Defect formation energy and outward shift of the neighbours in point defects in crystals that contain aluminium

Calculations with PBE in the unnamed plane-wave code give the defect formation energy and outward shift of the neighbours shown here. The set holds 8 point defects in crystals that contain aluminium.

| crystal | crystal structure | defect | defect formation energy (eV) | mean outward shift of neighbours (Å) |
|---|---|---|---|---|
| Al2Ga3In3N8 | Cm | Ga vacancy (site 2 of 3), cell of 31 atoms | 6.5 | 0.3 |
| Al2Ga2InSb5 | R3m | In-on-Al antisite (site 1 of 2), cell of 30 atoms | 0.1 | 0.1 |
| Al5Ga3Au4 | P-43m | Ga-on-Au antisite, cell of 24 atoms | 1.2 | 0.0 |
| TiAlNi2 | Heusler | Ti vacancy, cell of 31 atoms | 2.6 | 0.0 |
| Al5GaN6 | Cm | N vacancy (site 3 of 6), cell of 35 atoms | 5.8 | 0.0 |
| AlInCu2O4 | P-3m1 | O vacancy (next to 3 Al and 1 Cu), cell of 31 atoms | 5.0 | −0.1 |
| Al2GaIn3P6 | P-4m2 | P vacancy (site 3 of 3), cell of 23 atoms | 2.6 | −0.2 |
| Al2Ga4InSb7 | Cm | Sb vacancy (site 2 of 7), cell of 27 atoms | 2.1 | −0.3 |

Defect formation energy spans from 0.1 eV for the In-on-Al antisite in Al2Ga2InSb5 to 6.5 eV for the Ga vacancy in Al2Ga3In3N8. So the Ga vacancy in Al2Ga3In3N8 has the highest defect formation energy and the In-on-Al antisite in Al2Ga2InSb5 the lowest defect formation energy. Compare outward shift of the neighbours with defect formation energy. No clear pattern emerges in this table. All defects here are neutral. Energies refer to atoms exchanged with the pure elements.